For 12 crystals that contain magnesium, the volume per atom and formation energy come from calculations with PBE in VASP. The table collects them. The mean atomic mass comes from the formula, not from the calculations.

| crystal | structure | mean atomic mass (u) | volume per atom (Å³) | formation energy (eV/atom) |
|---|---|---|---|---|
| MgCuO2 | Pmn2_1 | 30.0 | 12.01 | -1.500 |
| MgZn3O4 | Pmc2_1 | 35.6 | 12.34 | -1.748 |
| CaMg2Ni9 | R-3m | 51.4 | 13.30 | -0.173 |
| CaMgHN | C2 | 19.8 | 13.34 | -0.670 |
| MgSnO2 | P-6m2 | 43.8 | 15.97 | -1.504 |
| Tm2MgNi2 | P4/mbm | 95.9 | 19.43 | -0.408 |
| MgGeSbN | P3m1 | 58.2 | 21.31 | -0.120 |
| TbMg4Ni | P-62m | 52.5 | 21.32 | -0.140 |
| Mg3CdS4 | P3m1 | 39.2 | 23.79 | -1.222 |
| CaMgMn | Pnma | 39.8 | 25.35 | 0.296 |
| BaCaLiMgZn2 | Pm | 56.6 | 26.02 | -0.118 |
| MgGeSbP | R3m | 62.4 | 27.52 | 0.066 |

The largest volume per atom belongs to MgGeSbP, at 27.52 Å³. The smallest belongs to MgCuO2, at 12.01 Å³. Crystals with a larger volume per atom mostly have a higher formation energy as well. Compare Mg3CdS4 with CaMg2Ni9. The volume per atom is 23.79 Å³ for Mg3CdS4 and 13.30 Å³ for CaMg2Ni9. The formation energy is -1.222 eV/atom for Mg3CdS4 and -0.173 eV/atom for CaMg2Ni9, so it is lower for the crystal with the larger volume per atom. The 3 crystals that contain oxygen have a mean volume per atom of 13.44 Å³. The others have a mean of 21.26 Å³.